Crystals of four elements: computed densities of states near the Fermi level

Below you will find densities of states near the Fermi level of 8 crystals of four elements. The numbers come from LDA calculations run in Quantum ESPRESSO 7.5. The geometries were taken as relaxed with PBE, a different method from the one used for these results. Unlike the other columns, mean atomic mass follows from the chemical formula alone.

\begin{tabular}{lrrr}
\hline
crystal & structure & DOS within 0.2 eV of the Fermi level (states/eV per atom) & mean atomic mass (u) \\
\hline
HfTiCN & P3m1 & 0.402 & 63 \\
Hf3TiCN3 & I4mm & 0.306 & 80 \\
ZrHf2MoC4 & C2/m & 0.358 & 74 \\
Sr2ZrNbO6 & I4/m & 0.239 & 46 \\
TiAlPdAs & Pmn2\_1 & 0.644 & 64 \\
CaCdGeSe3 & P-6 & 0.440 & 77 \\
NaCoCuS2 & P3m1 & 0.814 & 42 \\
TiNbPb2O6 & P4/mmm & 0.255 & 65 \\
\hline
\end{tabular}

The density of states near the Fermi level is highest for NaCoCuS2, at 0.814 states/eV per atom, and lowest for Sr2ZrNbO6, at 0.239 states/eV per atom. Knowing the density of states near the Fermi level of a crystal here tells you little about its mean atomic mass.